The table lists electron affinity and band gap for 10 sheets that contain selenium. All values were calculated with vdW-DF-cx in VASP 6.6.1. Before these calculations, each structure was relaxed with PBE+D3(BJ).

| crystal | form | electron affinity (eV) | band gap (eV) |
|---|---|---|---|
| WSe2 | 3 layers | 3.9 | 1.1 |
| Al2TeSe | 2 layers | 4.0 | 1.4 |
| WMoSe4 | 2 layers | 4.0 | 1.1 |
| GeAsSe | 3 layers | 4.1 | 1.5 |
| Mo2Se3S | 2 layers | 4.4 | 1.1 |
| PtSe2 | 2 layers | 4.7 | 0.2 |
| In2SeS | 4 layers | 4.9 | 0.8 |
| ZrHf2Se6 | single layer | 5.2 | 0.4 |
| SnSe2 | 5 layers | 5.5 | 0.4 |
| GeSn2Se6 | 2 layers | 5.6 | 0.2 |

The band gap and the electron affinity tend to move in opposite directions. Crystals with a larger band gap mostly have a smaller electron affinity. Not every pair fits. For GeAsSe, the band gap is 1.5 eV, larger than the 1.1 eV of WSe2. Its electron affinity of 4.1 eV is larger than the 3.9 eV of WSe2. One more case is ZrHf2Se6 against PtSe2. For band gap, ZrHf2Se6 has 0.4 eV and PtSe2 has 0.2 eV. For electron affinity, ZrHf2Se6 has 5.2 eV and PtSe2 has 4.7 eV. ZrHf2Se6 thus combines the larger band gap with the larger electron affinity. The largest electron affinity belongs to GeSn2Se6, at 5.6 eV. The smallest belongs to WSe2, at 3.9 eV.